Computed density, mean nearest-neighbour distance and formation energy for crystals of space group Pm-3m

For 7 crystals of space group Pm-3m, we calculated the density, mean nearest-neighbour distance and formation energy with SevenNet-l3i5, using SevenNet. The results are collected in the table below. The mean atomic mass listed alongside is simply derived from each formula.

```
crystal	density (g/cm³)	mean atomic mass (u)	mean nearest-neighbour distance (Å)	formation energy (eV/atom)
Ti3TlN	8.0	72.40	2.281	-0.8062
CeRh3B	10.0	91.93	2.298	-0.7715
HfIn3N4	9.5	72.37	2.327	-0.1386
Ti3CoSi8	3.6	35.60	2.381	-0.1547
La3AlO	6.0	91.94	2.727	-1.3621
La3GaO	6.5	100.49	2.733	-1.4260
La3InO	6.8	109.51	2.769	-1.4553
```

As a rule, though not a strict one, the mean atomic mass decreases as the formation energy increases. CeRh3B and Ti3TlN run against this pattern. CeRh3B has the higher formation energy (-0.7715 eV/atom vs. -0.8062 eV/atom), and still its mean atomic mass, 91.93 u, is higher than the 72.40 u found for Ti3TlN. Down the group, the formation energy decreases without interruption: La3AlO -1.3621 eV/atom, La3GaO -1.4260 eV/atom, La3InO -1.4553 eV/atom. Of the crystals listed, 3 contain lanthanum. Their formation energy averages -1.4145 eV/atom, against -0.4677 eV/atom for the remaining ones. The formation energy ranges from -1.4553 eV/atom for La3InO to -0.1386 eV/atom for HfIn3N4.